We calculated the band gap, ionisation energy and electron affinity of 10 films that contain gallium with HSE06@PBE. The calculations were run in GPAW, and the results are collected in the table below. Before these calculations, the structures had been relaxed with another method, PBEsol.

```
crystal         crystal structure                     film  band gap (eV)  ionisation energy (eV)  electron affinity (eV)
GaSb(10-10)                     –  11 Å, Sb at the surface          0.903                     4.7                   3.802
AlGa2Sb3(010)                Imm2                   19.5 Å          1.049                     4.9                   3.809
Ga5Sb4As(100)                 I-4                   19.0 Å          1.121                     5.0                   3.899
GaInTe5(100)                  I-4                   11.9 Å          1.667                     5.8                   4.113
Al2GaInS6(010)                 Cm                    7.4 Å          1.745                     6.1                   4.385
AlGa2AsP2(100)              I-4m2                    7.8 Å          1.810                     5.7                   3.903
GaIn2P3(100)                I-4m2                    8.1 Å          1.851                     5.6                   3.748
Ga5SbAs4(010)                  Cm                    4.1 Å          2.040                     5.5                   3.440
AlGa2P3(100)                 Imm2                    3.9 Å          2.789                     6.2                   3.434
AlGa5N6(10-10)               P31m                    9.5 Å          3.350                     6.8                   3.450
```

As a rule, crystals with a higher ionisation energy also have a larger band gap, though the tendency is not strict. One exception is GaInTe5(100). Its ionisation energy is higher than that of Ga5SbAs4(010) (5.8 eV against 5.5 eV), yet its band gap is smaller (1.667 eV against 2.040 eV). Averaged over the 4 crystals that contain antimony, the band gap is 1.278 eV, compared with 2.202 eV for the rest.